**Crystals that contain bismuth compared by band gap, formation energy and volume per atom**

Below are calculated values of band gap, formation energy and volume per atom for 17 crystals that contain bismuth. The calculations used PBE+D3(BJ) in Quantum ESPRESSO 7.5.

| crystal | structure | band gap (eV) | formation energy (eV/atom) | volume per atom (Å³) |
|---|---|---|---|---|
| BiCl3 | P-3 | 3.264 | -1.09 | 33.59 |
| BiBr3 | C2/m | 2.687 | -0.98 | 35.42 |
| BiSbI6 | R3 | 2.128 | -0.74 | 41.22 |
| Ba3BiP | P-6m2 | 0.213 | -0.74 | 48.11 |
| InBi2SbS6 | R3m | 0.623 | -0.49 | 24.12 |
| BiS2 | C2/m | 0.997 | -0.44 | 23.15 |
| InBi2SbSe6 | R3m | 0.314 | -0.39 | 26.84 |
| Bi4TeSe5 | C2/m | 0.236 | -0.35 | 28.99 |
| Bi2Sb2Te3Se3 | R3m | 0.230 | -0.27 | 29.66 |
| PbBi6Te10 | R-3m | 0.303 | -0.25 | 33.49 |
| Bi3Te2Se | P-3m1 | 0.000 | -0.22 | 32.01 |
| Bi2Sb6Te10SeS | Pm | 0.000 | -0.18 | 30.63 |
| BiSb3Te5Se | R3m | 0.000 | -0.18 | 30.90 |
| BiSb3Te6 | R3m | 0.000 | -0.15 | 31.94 |
| InBiSb6Te12 | Pm | 0.000 | -0.15 | 31.49 |
| BiAsTe | P3m1 | 0.000 | -0.04 | 28.80 |
| In2AuBi2 | I4mm | 0.000 | 0.00 | 25.80 |

The band gap tends to fall as the formation energy rises. Some crystals do not follow this. InBi2SbSe6 has a higher formation energy than Ba3BiP, at -0.39 eV/atom against -0.74 eV/atom. Yet its band gap is larger, at 0.314 eV against 0.213 eV. The mean band gap is 0.085 eV for the 9 crystals that contain tellurium. It is 1.278 eV for the remaining ones.

Whether each of these crystals can be made is not shown by the calculations. Some are known only in theory.